**Crystals of space group Amm2 that contain tellurium: density, maximum zone-centre phonon frequency without LO shift and volume per atom**

Using PBEsol as implemented in VASP 6.6.1, we obtain the density, maximum zone-centre phonon frequency without LO shift and volume per atom of 6 crystals of space group Amm2 that contain tellurium, shown in the table.

```
crystal      density (g/cm³)  max. phonon at Γ, no LO shift (cm⁻¹)  volume per atom (Å³)
Mg3ZnTeSe2S              3.7                                 319.8                 25.82
ZnHg3Te4                 7.4                                 159.4                 32.89
AlAgTe2                  5.3                                 338.1                 30.34
Cd3PbTe4                 5.9                                 142.6                 37.10
HgPb3Te3Se               8.4                                 141.7                 31.81
ZnHg3TeSe2S              7.4                                 229.7                 27.71
```

The volume per atom mostly decreases as the maximum zone-centre phonon frequency without LO shift increases: a higher maximum zone-centre phonon frequency without LO shift usually comes with a smaller volume per atom. ZnHg3Te4 departs from this trend: its maximum zone-centre phonon frequency without LO shift is higher than that of HgPb3Te3Se (159.4 cm⁻¹ against 141.7 cm⁻¹), yet its volume per atom is larger (32.89 Å³ against 31.81 Å³). The 3 crystals that contain selenium have a mean volume per atom of 28.45 Å³, and the others one of 33.44 Å³.